# Calculated effective electron mass and minimum direct gap of crystals that contain oxygen

The table lists 19 crystals that contain oxygen with their effective electron mass and minimum direct gap, calculated with AM05 in VASP 6.6.1. The crystal structures had been relaxed beforehand with PBEsol.

```
crystal     structure  electron mass (mₑ)  minimum direct gap (eV)
AlInCu2O4        C2/m               0.519                      1.2
HfTiSiSnO8       Pmmm               0.839                      1.4
ZrHfSiSnO8       Pmmm               0.489                      1.7
Mg2ZnGeO4        P4mm               0.417                      1.8
ScZnInO4          R3m               0.266                      1.9
TaSbO5           I4mm               0.922                      2.0
MgHfO3         I4/mcm               0.328                      2.1
Mg2ZnCdO4        P4mm               0.251                      2.2
KScSn2O6       P4/mmm               0.243                      2.4
HfSi2GeO8        Imm2               0.380                      2.7
HfSiSn2O8        P3m1               0.705                      2.9
ZnSiO3           C2/m               0.336                      2.9
SiGeSn2O6          R3               0.866                      3.1
ZrO2           P2_1/c               1.408                      3.7
BaSrHf2O6        Cmmm               0.470                      3.7
BaSrHf2O6      P4/mmm               0.462                      3.9
Sr2ZrSnO6        P4/m               0.444                      3.9
SrHfO3           P4mm               0.561                      4.0
Mg2SiGeO6          R3               0.406                      4.8
```

The minimum direct gap does not follow the effective electron mass in any clear way here. The minimum direct gap of Mg2SiGeO6, 4.8 eV, is the largest minimum direct gap in the table. At the other end stands AlInCu2O4 with 1.2 eV.